**Substitution energy and distance to the site's neighbours of point defects in crystals that contain aluminium: calculated values**

Each row of the table is one of 11 point defects in crystals that contain aluminium. The columns give substitution energy and distance to the site's neighbours, calculated with SevenNet-l3i5+D3(BJ) and the program SevenNet.

| crystal | crystal structure | defect | substitution energy (eV) | mean distance to neighbours (Å) |
|---|---|---|---|---|
| AlInO3 | R32 | Ti-doped, cell of 40 atoms | 0.270 | 2.020 |
| AlIn2N3 | P3m1 | Si-doped, cell of 24 atoms | 0.755 | 1.847 |
| AlGa2SbP2 | Imm2 | Ge-doped, −2.25% biaxial strain in the (001) plane, cell of 30 atoms | 0.856 | 2.500 |
| Al5As3P2 | R3m | Si-doped, cell of 30 atoms | 1.031 | 2.348 |
| Al2In5P7 | R3m | Si-doped, cell of 42 atoms | 1.050 | 2.329 |
| AlAs | zinc blende | Si-doped, cell of 32 atoms | 1.108 | 2.389 |
| Al2B3N5 | Cm | Ge-doped, cell of 30 atoms | 2.853 | 1.849 |
| Al2GaInN4 | Cm | Ge-doped, cell of 32 atoms | 2.887 | 1.921 |
| ScAlO3 | R32 | Zn-doped, cell of 40 atoms | 4.579 | 2.136 |
| Al2GaF9 | Cmmm | S-doped, cell of 24 atoms | 7.299 | 2.230 |
| AlN | wurtzite | Ge-doped, +2.4% biaxial strain in the (0001) plane, cell of 48 atoms | 7.303 | 2.293 |

Does the substitution energy follow the distance to the site's neighbours? For these crystals, no clear pattern emerges. Look at the column for the distance to the site's neighbours. Its largest entry, 2.500 Å, is that of Ge-doped AlGa2SbP2. Its smallest entry, 1.847 Å, is that of Si-doped AlIn2N3. Of the crystals in the table, 3 contain phosphorus. Their average distance to the site's neighbours is 2.392 Å. For the remaining crystals the average is 2.086 Å.